Crystals that contain tantalum: computed formation energy, density and volume per atom

The table lists the formation energy, density and volume per atom of 9 crystals that contain tantalum, which we calculate with r2SCAN in VASP. The column for the mean atomic mass follows from each formula and needs no calculation.

<table>
<tr><th>crystal</th><th>structure</th><th>formation energy (eV/atom)</th><th>mean atomic mass (u)</th><th>density (g/cm³)</th><th>volume per atom (Å³)</th></tr>
<tr><td>Ta3Ge</td><td>Cu3Au type</td><td>-0.095</td><td>153.87</td><td>14.9</td><td>17.15</td></tr>
<tr><td>Ta6WB7</td><td>C2/m</td><td>-0.642</td><td>96.09</td><td>13.4</td><td>11.89</td></tr>
<tr><td>TaSi</td><td>Pnma</td><td>-0.416</td><td>104.52</td><td>11.4</td><td>15.18</td></tr>
<tr><td>TaNbN2</td><td>P-6</td><td>-1.381</td><td>75.47</td><td>10.9</td><td>11.45</td></tr>
<tr><td>Ta3NbC5</td><td>Cm</td><td>-0.249</td><td>77.31</td><td>10.6</td><td>12.11</td></tr>
<tr><td>Ta4V6GaSi</td><td>P-3m1</td><td>-0.285</td><td>93.94</td><td>10.6</td><td>14.76</td></tr>
<tr><td>TaNb4VN6</td><td>Amm2</td><td>-1.312</td><td>57.30</td><td>9.2</td><td>10.34</td></tr>
<tr><td>TiTaVGe3</td><td>Imm2</td><td>-0.136</td><td>82.94</td><td>8.1</td><td>16.95</td></tr>
<tr><td>TaNbAl12W2</td><td>Pmmm</td><td>-0.288</td><td>60.33</td><td>6.6</td><td>15.26</td></tr>
</table>

Sorting by volume per atom, we find that the formation energy mostly rises along with it. A case that does not fit is the comparison of TaSi (volume per atom 15.18 Å³, formation energy -0.416 eV/atom) with Ta3NbC5 (volume per atom 12.11 Å³, formation energy -0.249 eV/atom), where the larger volume per atom is accompanied by a lower formation energy.

We do not establish here that all of these crystals can be made. Some of them exist only on paper.